The table lists the transverse speed of sound, longitudinal speed of sound and shear modulus of 14 crystals that contain iron, calculated with PBEsol in the unnamed code.

\begin{tabular}{lrrr}
\hline
crystal & transverse speed of sound (km/s) & longitudinal speed of sound (km/s) & shear modulus (GPa) \\
\hline
V2Fe2BiSb (P-4m2) & 2.182 & 4.93 & 44.37 \\
FeCoRuGe (R-3m) & 2.466 & 5.57 & 59.68 \\
FeGe2 (P4/mmm) & 3.253 & 5.66 & 83.51 \\
FeCoRuGe (P3m1) & 2.930 & 5.85 & 84.15 \\
FeIr3 (Cu3Au type) & 3.480 & 5.86 & 241.95 \\
Fe2SiGe3 (I4mm) & 3.577 & 6.15 & 93.14 \\
Fe6Ge2B (P-62m) & 3.281 & 6.20 & 88.84 \\
Fe3O4 (Fd-3m) & 3.091 & 6.32 & 51.03 \\
Al2InFe3Co6 (Immm) & 3.397 & 6.33 & 94.34 \\
FeCo4Ni4 (I4/mmm) & 3.447 & 6.38 & 110.08 \\
Nb2Fe3Mo (R-3m) & 3.349 & 6.54 & 104.09 \\
MnFeC2O6 (R32) & 3.217 & 6.61 & 40.70 \\
Al2FeRh (Heusler) & 4.063 & 7.09 & 118.24 \\
Fe2N3 (P-3m1) & 4.660 & 8.20 & 137.75 \\
\hline
\end{tabular}

The shear modulus mostly rose with the transverse speed of sound across the table. MnFeC2O6 (transverse speed of sound 3.217 km/s, shear modulus 40.70 GPa) and FeCoRuGe (R-3m) (transverse speed of sound 2.466 km/s, shear modulus 59.68 GPa) did not fit: the crystal with the higher transverse speed of sound had the lower shear modulus.

A further departure was recorded for Fe2SiGe3 relative to FeCo4Ni4. Its transverse speed of sound was higher (3.577 km/s against 3.447 km/s), and its shear modulus was nevertheless lower (93.14 GPa against 110.08 GPa). For FeIr3 the transverse speed of sound was 3.480 km/s and the shear modulus 241.95 GPa. For FeCo4Ni4 the transverse speed of sound was close, at 3.447 km/s, but the shear modulus was 110.08 GPa. Of all entries, FeIr3 gave the highest shear modulus (241.95 GPa) and MnFeC2O6 the lowest (40.70 GPa).